Below are 10 crystals of space group P4/mmm that contain oxygen. For each one, the table shows the band gap, effective electron mass and density that come out of our AM05 calculations in SIESTA.

```
crystal      band gap (eV)  electron mass (mₑ)  density (g/cm³)
Mg2ZrSnO6             0.93                 0.3              4.4
Ca2ZrSnO6             3.33                 0.4              4.7
MgZnO2                1.64                 0.2              5.3
ZrGe2SnO6             1.49                 0.3              5.6
BaSr2Zr3O9            3.13                 0.5              5.6
SrLi2TaNbO7           1.47                 0.4              5.7
Sr2ZrPbO6             0.42                 0.2              6.4
CaSn2PbO6             0.95                 0.2              7.1
Ba2ScTaO6             0.98                 0.4              7.1
BaSr2Hf3O9            3.56                 0.5              7.8
```

When the effective electron mass goes up, the band gap mostly goes up with it. Ba2ScTaO6 breaks this: its effective electron mass is 0.4 mₑ against 0.2 mₑ for MgZnO2, so it has the larger effective electron mass, yet its band gap of 0.98 eV is smaller than the 1.64 eV of MgZnO2. Averaging the band gap over the 3 crystals that contain barium gives 2.56 eV. Over the remaining crystals it gives 1.46 eV. BaSr2Hf3O9 has the largest band gap in the table, 3.56 eV, and Sr2ZrPbO6 has the smallest, 0.42 eV.

With AM05, we usually get band gaps smaller than the measured values.